This table holds calculated maximum zone-centre phonon frequencies without LO shift for 11 crystals that contain ruthenium. The method is AM05, and the program is SIESTA. Mean atomic mass comes from the formula, not from the calculations.

```
crystal            mean atomic mass (u)  max. phonon at Γ, no LO shift (cm⁻¹)
Al2Ru (Fddd)                       51.7                                   482
RuSi (P2_13)                       64.6                                   452
AlRu (CsCl type)                   64.0                                   328
AlRu2Mo (Heusler)                  81.3                                   328
AlRu2W (Heusler)                  103.2                                   324
RuSe2 (Pa-3)                       86.3                                   284
RuSi2 (fluorite)                   52.4                                   280
NiRu2 (P-3m1)                      86.9                                   254
RuSi (CsCl type)                   64.6                                   252
RuTe2 (Pa-3)                      118.8                                   237
PtRu (CsCl type)                  148.1                                   175
```

A higher mean atomic mass tends to go with a lower maximum zone-centre phonon frequency without LO shift. Compare AlRu2W with RuSi (CsCl type). With 103.2 u, AlRu2W has the higher mean atomic mass (against 64.6 u), yet its maximum zone-centre phonon frequency without LO shift of 324 cm⁻¹ is higher than the 252 cm⁻¹ of RuSi (CsCl type). Averaged over the 4 crystals that contain aluminium, the maximum zone-centre phonon frequency without LO shift is 366 cm⁻¹. Over the remaining crystals it is 276 cm⁻¹. Mean atomic mass barely separates RuSi (P2_13) from AlRu (64.6 u, 64.0 u). Maximum zone-centre phonon frequency without LO shift does: 452 cm⁻¹ against 328 cm⁻¹.